### Crystals of space group P4mm compared by minimum direct gaps

Calculated values only: minimum direct gaps of 6 crystals of space group P4mm, obtained with VASP 6.6.1 at the revTPSS level. The crystal structures were relaxed beforehand with LDA. Mean atomic mass follows from the chemical formula alone and is given for comparison. Some of these crystals exist only on paper. Calculations like these cannot say which ones can be made.

<table>
<tr><th>crystal</th><th>mean atomic mass (u)</th><th>minimum direct gap (eV)</th></tr>
<tr><td>ZrTiSn2O6</td><td>47.25</td><td>1.665</td></tr>
<tr><td>ZrTiGe2O6</td><td>38.03</td><td>2.386</td></tr>
<tr><td>ZrTiPb2O6</td><td>64.95</td><td>2.029</td></tr>
<tr><td>Cr2Ag6BrClO8</td><td>55.25</td><td>1.170</td></tr>
<tr><td>Sr2ZrTiO6</td><td>41.03</td><td>2.443</td></tr>
<tr><td>Ba2ZrTiO6</td><td>50.97</td><td>2.141</td></tr>
</table>

In general, the mean atomic mass falls as the minimum direct gap rises, with a few departures. ZrTiPb2O6 and ZrTiSn2O6 go against this: ZrTiPb2O6 has the larger minimum direct gap (2.029 eV against 1.665 eV), yet its mean atomic mass is higher, 64.95 u against 47.25 u. Down one group of the periodic table the minimum direct gap changes direction along the way: ZrTiGe2O6 2.386 eV, ZrTiSn2O6 1.665 eV, ZrTiPb2O6 2.029 eV. At 2.443 eV, the minimum direct gap of Sr2ZrTiO6 is the largest in the set, while Cr2Ag6BrClO8 sits at the bottom with 1.170 eV.